The table below lists the maximum gap near the Fermi level, distance to the site's neighbours and maximum atomic spin moment of 15 point defects in crystals that contain oxygen. All values were calculated with PBE in the unnamed code.

```
crystal    crystal structure                             defect  max. gap near the Fermi level (eV)  mean distance to neighbours (Å)  max. spin moment of an atom (μB)
Sc2O3                   R-3c                             25% Pb                                2.82                           2.4288                               0.2
Mg2Zn3O5                R-3m                           16.7% Cu                                0.32                           2.2696                               0.6
MgGeO3                   R-3         Ag-doped, cell of 40 atoms                                2.08                           2.2669                               0.4
MgCdSn2O6                 R3         In-doped, cell of 40 atoms                                1.58                           2.1992                               0.1
ZrHfSi2O8                I-4          P-doped, cell of 24 atoms                                1.32                           2.1709                               0.3
Mg3ZnO4                 R-3m          N-doped, cell of 72 atoms                                2.23                           2.1551                               0.6
TiO2                P4_2/mnm         Ag-doped, cell of 48 atoms                                1.14                           2.0792                               0.3
V2MoO8                     –  Hf-doped, sheet, cell of 33 atoms                                1.22                           2.0333                               0.7
Ba2MnO3                 C2/c         Cr-doped, cell of 24 atoms                                0.40                           2.0130                               3.7
V2Cd2O7                 C2/m          F-doped, cell of 33 atoms                                2.40                           1.9707                               0.3
TiNiO3                   R-3         Al-doped, cell of 40 atoms                                0.96                           1.9587                               1.5
Mg2SiSnO6                 R3         Al-doped, cell of 70 atoms                                3.42                           1.9438                               0.0
ZnSiO3                  C2/m          N-doped, cell of 30 atoms                                1.57                           1.8694                               0.6
SrWO4                 I4_1/a          N-doped, cell of 24 atoms                                3.05                           1.8595                               0.5
SiO2                  P3_121                           8.33% Al                                5.37                           1.7430                               0.1
```

When the crystals are compared in pairs, the one with the larger maximum atomic spin moment usually has the smaller maximum gap near the Fermi level. Not all crystals follow the trend, as N-doped Mg3ZnO4 and Ag-doped TiO2 show. The maximum atomic spin moment is larger for N-doped Mg3ZnO4 (0.6 μB versus 0.3 μB), but the maximum gap near the Fermi level of N-doped Mg3ZnO4, 2.23 eV, is larger than that of Ag-doped TiO2, 1.14 eV. A further exception is found for N-doped SrWO4 and In-doped MgCdSn2O6. The larger maximum atomic spin moment is held by N-doped SrWO4 (0.5 μB against 0.1 μB), yet its maximum gap near the Fermi level is larger: 3.05 eV compared with 1.58 eV for In-doped MgCdSn2O6. The maximum gap near the Fermi level ranges from 0.32 eV for Mg2Zn3O5 with 16.7% Cu to 5.37 eV for SiO2 with 8.33% Al. If only the 4 crystals that contain silicon are considered, a mean maximum gap near the Fermi level of 2.92 eV is obtained, compared with 1.65 eV for the remaining crystals.